The table lists the maximum atomic spin moment, change in volume per atom, maximum gap near the Fermi level and distance to the site's neighbours of 8 titanium-doped crystals. All values were calculated with r2SCAN in VASP.

```
crystal,crystal structure,defect,max. spin moment of an atom (μB),change in volume (%),max. gap near the Fermi level (eV),mean distance to neighbours (Å)
AlFeBi2O6,R3,"Ti-doped, cell of 40 atoms",4.080,-2.1,1.56,2.05
Cr2CdSe4,spinel,"Ti-doped, cell of 28 atoms",3.206,0.9,0.36,2.61
CrF3,R-3c,"Ti-doped, cell of 32 atoms",2.978,2.2,1.86,1.92
InSb,zinc blende,"Ti-doped, cell of 32 atoms",0.957,-0.8,0.32,2.74
KLiNb2O6,C2,"Ti-doped, cell of 30 atoms",0.432,-1.5,2.27,1.95
NbInO4,P2/c,"Ti-doped, cell of 24 atoms",0.150,-0.6,3.57,1.98
LuYTa2O8,P2,"Ti-doped, cell of 24 atoms",0.128,-1.2,3.97,2.03
KNbO3,R3m,"Ti-doped, cell of 35 atoms",0.085,-1.1,2.47,1.88
```

- The range of maximum gap near the Fermi level runs from 0.32 eV for Ti-doped InSb up to 3.97 eV for Ti-doped LuYTa2O8.
- On the whole, the maximum atomic spin moment drops as the maximum gap near the Fermi level rises, though not in every case.
- Ti-doped AlFeBi2O6 and Ti-doped InSb go against this. Ti-doped AlFeBi2O6 has the larger maximum gap near the Fermi level (1.56 eV against 0.32 eV), yet its maximum atomic spin moment is larger (4.080 μB against 0.957 μB).